Silicon vacancies in crystals that contain silicon: density of states near the Fermi level and outward shift of the neighbours

For 19 silicon vacancies in crystals that contain silicon I computed the density of states near the Fermi level and outward shift of the neighbours with PBE in the unnamed plane-wave code, and the results are collected in the table below.

| crystal | crystal structure | defect | DOS within 0.4 eV of the Fermi level (states/eV per atom) | mean outward shift of neighbours (Å) |
|---|---|---|---|---|
| Si2GeC | Pmc2_1 | Si vacancy (site 2 of 2), cell of 31 atoms | 0.13 | 0.41 |
| Si6GeSnC6 | R3m | Si vacancy (site 3 of 6), cell of 41 atoms | 0.20 | 0.36 |
| HfMoSi2C4 | P3m1 | Si vacancy (site 1 of 2), cell of 31 atoms | 0.37 | 0.32 |
| LaIrSi3 | I4mm | Si vacancy (5-fold site), cell of 24 atoms | 0.33 | 0.16 |
| CoNi3Si8 | R-3m | Si vacancy (site 1 of 4), cell of 35 atoms | 0.26 | 0.04 |
| CoNi4Si10 | Immm | Si vacancy (next to 4 Ni), cell of 29 atoms | 0.25 | 0.04 |
| NiPd2PtSi4 | Pm | Si vacancy (site 3 of 4), cell of 31 atoms | 0.28 | 0.04 |
| ZrTiSi2 | Pmn2_1 | Si vacancy (next to 2 Si, 3 Ti and 4 Zr), cell of 31 atoms | 0.52 | −0.02 |
| WMoSi2Ge2 | Amm2 | Si vacancy (next to 3 Ge, 3 Mo, 2 Si and 2 W), cell of 35 atoms | 0.33 | −0.02 |
| NiPtSi | P3m1 | Si vacancy (next to 3 Ni and 4 Pt), cell of 23 atoms | 0.45 | −0.04 |
| CoNiSi4 | R-3m | Si vacancy (next to 1 Co and 3 Ni), cell of 35 atoms | 0.30 | −0.05 |
| NbReSi | P-62m | Si vacancy (9-fold site), cell of 26 atoms | 0.46 | −0.06 |
| Co2NiSi6 | Immm | Si vacancy (4-fold site), cell of 35 atoms | 0.32 | −0.10 |
| ZrCo2Si2 | Fmmm | Si vacancy, −1% biaxial strain in the (110) plane, cell of 24 atoms | 0.73 | −0.15 |
| ZrNiRuSi2 | I-4m2 | Si vacancy, cell of 24 atoms | 0.61 | −0.20 |
| Si4Ge3Sn | P3m1 | Si vacancy (next to 1 Ge and 3 Sn), cell of 31 atoms | 0.17 | −0.27 |
| Si13C3 | Pm | Si vacancy (site 4 of 13), cell of 31 atoms | 0.17 | −0.37 |
| Si9C | I-4m2 | Si vacancy (site 5 of 5), cell of 49 atoms | 0.06 | −0.38 |
| Si5Ge3Sn6 | Cm | Si vacancy (next to 1 Ge and 3 Si), cell of 27 atoms | 0.27 | −0.54 |

The density of states near the Fermi level does not follow the outward shift of the neighbours in any clear way in this set. The outward shift of the neighbours is largest for the Si vacancy in Si2GeC, at 0.41 Å, and smallest for the Si vacancy in Si5Ge3Sn6, at −0.54 Å.